Calculations with MACE-MPA-0 in MACE 0.3.16 gave the volume per atom and density shown below for 14 crystals of space group Pnma.

```
crystal  volume per atom (Å³)  density (g/cm³)
TaIrSi                  14.81             15.0
Nb2C                    14.00              7.8
Rb2Te                   47.14              3.5
CoMoSi                  12.34              8.2
Sr2Si                   32.46              3.5
Ni2Ge                   11.89              8.8
CsBaI3                  52.45              4.1
Cs2Te                   53.59              4.1
K2Te                    41.24              2.8
CeNiSn                  21.42              8.2
HfPtSi                  16.26             13.7
SrI2                    44.99              4.2
VAs                     15.20              6.9
Cs3ClO                  36.75              4.1
```

- The volume per atom ranges from 11.89 Å³ for Ni2Ge to 53.59 Å³ for Cs2Te.
- As a rule, the volume per atom is smaller for the crystals whose density is higher.
- One exception is Cs2Te against K2Te: Cs2Te has the higher density (4.1 g/cm³ against 2.8 g/cm³), yet its volume per atom is larger (53.59 Å³ against 41.24 Å³).
- Cs2Te is denser than K2Te because its atoms are heavier on average (131.14 u against 68.60 u). Density is mean atomic mass over volume per atom, and the mass ratio exceeds the volume ratio.
- Likewise, HfPtSi and Nb2C do not follow the tendency: although the density of HfPtSi (13.7 g/cm³) is higher than that of Nb2C (7.8 g/cm³), the volume per atom of HfPtSi (16.26 Å³) is larger than that of Nb2C (14.00 Å³).
- The higher density of HfPtSi compared with Nb2C, despite a larger volume per atom, follows from heavier atoms: 133.89 u against 65.94 u on average. Density is the ratio of mean atomic mass to volume per atom.
- The volume per atom increases steadily down the group in the series K2Te 41.24 Å³, Rb2Te 47.14 Å³, Cs2Te 53.59 Å³.
- Averaged over the 3 crystals that contain caesium, the volume per atom is 47.60 Å³. Over the remaining crystals it is 24.70 Å³.